The table below lists the density of states near the Fermi level and work function of 7 films with (100) faces that contain arsenic, calculated with r2SCAN in GPAW. Structural relaxation had been performed separately, with PBE, before the values reported here were computed.

\begin{tabular}{lrrrr}
\hline
crystal & crystal structure & film & DOS within 0.2 eV of the Fermi level (states/eV per atom) & work function (eV) \\
\hline
Nb2AsP(100) & Imm2 & 10.2 Å & 0.526 & 4.7 \\
WMoSi2As2(100) & – & 8 Å, As at the surface & 0.710 & 4.9 \\
GeAs(100) & I4mm & 13.1 Å & 0.433 & 5.0 \\
Sr2LaTaAs4(100) & C2/m & 7.1 Å & 0.506 & 1.9 \\
MoAs(100) & Pnma & 6.1 Å & 0.719 & 4.9 \\
LaPd2As2(100) & I4/mmm & 6.5 Å & 0.442 & 3.9 \\
LiCoAs(100) & P4/nmm & 9.4 Å & 0.613 & 4.3 \\
\hline
\end{tabular}

Of all crystals listed, MoAs(100) shows the highest density of states near the Fermi level (0.719 states/eV per atom). At the other end of the range stands GeAs(100), with 0.433 states/eV per atom. For the crystals considered here, the work function and the density of states near the Fermi level vary largely independently of each other.